### Work function and density of states near the Fermi level of films with (001) faces that contain silicon

Calculated work function and density of states near the Fermi level are given for 10 films with (001) faces that contain silicon. The calculations were done with LDA in Quantum ESPRESSO. Before these calculations, the structures had been relaxed with PBE.

| crystal | crystal structure | film | work function (eV) | DOS within 0.2 eV of the Fermi level (states/eV per atom) |
|---|---|---|---|---|
| W2MoSi6(001) | – | 10 Å, W at the surface | 5.127 | 0.514 |
| TaWMoSi6(001) | – | 10 Å, Ta at the surface | 5.071 | 0.455 |
| NbWMoSi6(001) | – | 10 Å, Nb at the surface | 4.941 | 0.488 |
| PtSi(001) | Pnma | 6.0 Å | 4.912 | 0.547 |
| Ni4Si3Ge(001) | – | 11 Å, Ge at the surface | 4.728 | 0.397 |
| NiSi(001) | Pnma | 11.3 Å | 4.719 | 0.406 |
| WSi2(001) | I4/mmm | 11.8 Å | 4.671 | 0.533 |
| AlNi4Si3(001) | – | 11 Å, Al at the surface | 4.192 | 0.360 |
| TiNiSi(001) | Pnma | 10.5 Å | 4.166 | 0.833 |
| ZrSi(001) | Cmcm | 17.0 Å | 3.822 | 0.380 |

At the top of the range in work function stands W2MoSi6(001), with 5.127 eV. At the bottom stands ZrSi(001), with 3.822 eV. A clear link between work function and density of states near the Fermi level is not seen here. A mean work function of 5.046 eV is obtained for the 3 crystals that contain molybdenum. The remaining crystals give 4.459 eV.